**Debye temperature, elastic constant C12 and longitudinal speed of sound of crystals that contain zinc from calculation**

Below are the calculated Debye temperature, elastic constant C12 and longitudinal speed of sound of 12 crystals that contain zinc. All values come from SevenNet-0+D3(BJ) calculations in SevenNet.

\begin{tabular}{lrrr}
\hline
crystal & elastic Debye temperature (K) & C12 (GPa) & longitudinal speed of sound (km/s) \\
\hline
MgZnSi2O6 (R3) & 730.7 & 134 & 8.15 \\
ZnCdSiGeO6 (R3) & 447.4 & 150 & 6.17 \\
ZnSe (wurtzite) & 243.6 & 54 & 4.22 \\
SrZnNF (P4/nmm) & 319.8 & 38 & 4.45 \\
Mg2Zn2CdO5 (R3m) & 367.8 & 90 & 5.81 \\
LaZnSbO (P4/nmm) & 223.9 & 62 & 3.64 \\
MgHf2ZnO6 (R3) & 408.2 & 142 & 5.52 \\
Zn2SiSnO6 (R3) & 403.3 & 162 & 6.07 \\
MgZnAl4O8 (F-43m) & 739.5 & 152 & 8.74 \\
ZnSe (P6\_3mc) & 243.8 & 55 & 4.24 \\
Mg2Zn3Cd2Te7 (R3m) & 160.8 & 35 & 3.38 \\
ZnAl2SiAs4 (I-42m) & 297.9 & 59 & 5.01 \\
\hline
\end{tabular}

Among these crystals, the elastic constant C12 is highest for Zn2SiSnO6, at 162 GPa, and lowest for Mg2Zn3Cd2Te7, at 35 GPa. In general, the longitudinal speed of sound is higher where the elastic constant C12 is higher.

LaZnSbO does not follow this tendency: its elastic constant C12 is higher than that of SrZnNF (62 GPa compared with 38 GPa), yet its longitudinal speed of sound is lower (3.64 km/s compared with 4.45 km/s). MgZnSi2O6 and Zn2SiSnO6 form another exception. Although Zn2SiSnO6 has the higher elastic constant C12 of the two, at 162 GPa compared with 134 GPa, its longitudinal speed of sound of 6.07 km/s is lower than the 8.15 km/s of MgZnSi2O6. The 7 crystals that contain oxygen have a mean elastic constant C12 of 127 GPa. For the others, the mean is 48 GPa. For ZnCdSiGeO6 and MgZnAl4O8, the elastic constant C12 is 150 GPa and 152 GPa, nearly the same, whereas the longitudinal speed of sound is 6.17 km/s and 8.74 km/s.